**Table of distance to the site's neighbours, change in volume per atom and substitution energy for point defects in crystals that contain lithium**

Below are distance to the site's neighbours, change in volume per atom and substitution energy of 8 point defects in crystals that contain lithium. All values were calculated in MACE with MACE-MPA-0.

| crystal | crystal structure | defect | mean distance to neighbours (Å) | change in volume (%) | substitution energy (eV) |
|---|---|---|---|---|---|
| Li2NbBiO6 | R-3 | Ti-doped, cell of 40 atoms | 2.0377 | -3.69 | -6.12 |
| LiFeP | P4/nmm | Mo-doped, cell of 24 atoms | 2.3466 | 3.28 | 0.90 |
| Li7NbO6 | R3 | Hg-doped, cell of 28 atoms | 2.3636 | 5.90 | 5.05 |
| LiCl | wurtzite | Br-doped, cell of 36 atoms | 2.5384 | 1.15 | 0.51 |
| SrLiSbS3 | P2_1/c | Cd-doped, cell of 24 atoms | 2.6700 | -0.14 | 1.36 |
| LiHg | CsCl type | Ag-doped, cell of 32 atoms | 2.8504 | -0.93 | 0.30 |
| SrLi4S2Br2 | P4/mmm | Hg-doped, cell of 36 atoms | 2.8757 | 0.86 | 2.54 |
| BaLiP | P-62m | Se-doped, cell of 27 atoms | 3.0992 | 0.74 | -1.20 |

Change in volume per atom and substitution energy tend to rise together. The trend does not hold for Mo-doped LiFeP and Hg-doped SrLi4S2Br2. Mo-doped LiFeP has the larger change in volume per atom, 3.28 % against 0.86 %, but its substitution energy is lower, 0.90 eV against 2.54 eV. Of all entries, Hg-doped Li7NbO6 has the largest change in volume per atom and Ti-doped Li2NbBiO6 the smallest change in volume per atom, at 5.90 % and -3.69 %.